## Computed density, minimum direct gap, formation energy and mean nearest-neighbour distance for crystals of four elements

Below are 13 crystals of four elements. For each one the table gives the density, minimum direct gap, formation energy and mean nearest-neighbour distance, as calculated with WC in SIESTA.

| crystal | density (g/cm³) | minimum direct gap (eV) | formation energy (eV/atom) | mean nearest-neighbour distance (Å) |
|---|---|---|---|---|
| HfTiPb2O6 (P4/mmm) | 9.3 | 1.654 | -2.5443 | 2.1436 |
| Zr2HfPb3O9 (Cmmm) | 8.8 | 2.354 | -2.5989 | 2.2077 |
| Zr2TiPb3O9 (Pm) | 7.9 | 2.660 | -2.5703 | 2.0820 |
| HfSi2SnO8 (I-4m2) | 6.1 | 2.493 | -2.7582 | 1.7203 |
| Zr2HfGeS8 (C222) | 4.1 | 0.290 | -1.1655 | 2.4568 |
| ZnCdTeSe (P3m1) | 5.6 | 0.741 | -0.4238 | 2.5572 |
| SrZr2SnO6 (Pmm2) | 5.7 | 3.065 | -3.1038 | 2.1342 |
| Zn4CdGeO6 (R3) | 6.0 | 2.053 | -1.4767 | 1.9636 |
| AlIn6As3P4 (R3m) | 4.8 | 0.237 | -0.2309 | 2.5425 |
| CsRbHfF6 (P3m1) | 5.3 | 7.510 | -3.7085 | 2.2128 |
| Ca2ZrSnO6 (P4/mmm) | 4.7 | 2.774 | -2.8144 | 2.1930 |
| YTaPb2O6 (P4/mmm) | 8.9 | 1.476 | -2.4182 | 2.1821 |
| NaSn2BiO6 (P4/mmm) | 6.9 | 2.068 | -1.4432 | 2.1933 |

The highest formation energy in the table belongs to AlIn6As3P4 (-0.2309 eV/atom). The lowest formation energy belongs to CsRbHfF6 (-3.7085 eV/atom). In most cases, the crystals with a larger minimum direct gap show a lower formation energy. Exceptions exist. For NaSn2BiO6, the minimum direct gap is 2.068 eV and the formation energy -1.4432 eV/atom, for HfTiPb2O6 they are 1.654 eV and -2.5443 eV/atom, so the minimum direct gap of NaSn2BiO6 is larger while its formation energy is higher. On average, the formation energy is -2.4142 eV/atom for the 9 crystals that contain oxygen, and -1.3822 eV/atom for the others.